## Antimony-doped crystals: distance to the site's neighbours and density of states near the Fermi level

For 14 antimony-doped crystals, the table gives the distance to the site's neighbours and density of states near the Fermi level as obtained from r2SCAN calculations carried out with the unnamed plane-wave code.

\begin{tabular}{lrrrr}
\hline
crystal & crystal structure & defect & mean distance to neighbours (Å) & DOS within 0.4 eV of the Fermi level (states/eV per atom) \\
\hline
SiGe4Sn3 & P-43m & Sb-doped, cell of 32 atoms & 2.6815 & 0.14 \\
Si2GeSn & P-6m2 & Sb-doped, cell of 32 atoms & 2.6211 & 0.14 \\
Si6SnC & P-42m & Sb-doped, cell of 32 atoms & 2.3985 & 0.16 \\
Pt4Si3Ge & Pm & Sb-doped, cell of 32 atoms & 2.7597 & 0.25 \\
Cu3AsS4 & I-42m & Sb-doped, cell of 32 atoms & 2.5402 & 0.26 \\
PdPt3Si4 & Pm & Sb-doped, cell of 32 atoms & 2.7579 & 0.26 \\
HfN & rock salt & Sb-doped, cell of 54 atoms & 2.3218 & 0.28 \\
ZrTiSi4 & Amm2 & Sb-doped, cell of 30 atoms & 2.8528 & 0.29 \\
Sr2RuO4 & I4/mmm & Sb-doped, cell of 35 atoms & 1.9586 & 0.36 \\
BaRu2As2 & I4/mmm & Sb-doped, cell of 25 atoms & 2.5664 & 0.37 \\
HfCo4Ge6 & I-42m & Sb-doped, cell of 33 atoms & 2.4079 & 0.51 \\
MnPt3 & Cu3Au type & Sb-doped, cell of 32 atoms & 2.8065 & 0.57 \\
Cr3Si & Pm-3n & Sb-doped, cell of 32 atoms & 2.6953 & 0.70 \\
Co & hcp & Sb-doped, cell of 36 atoms & 2.5814 & 0.82 \\
\hline
\end{tabular}

Between the density of states near the Fermi level and the distance to the site's neighbours there is no clear relation in this table. Among the entries, 3 crystals contain platinum. Their distance to the site's neighbours averages 2.7747 Å, while the others average 2.5114 Å.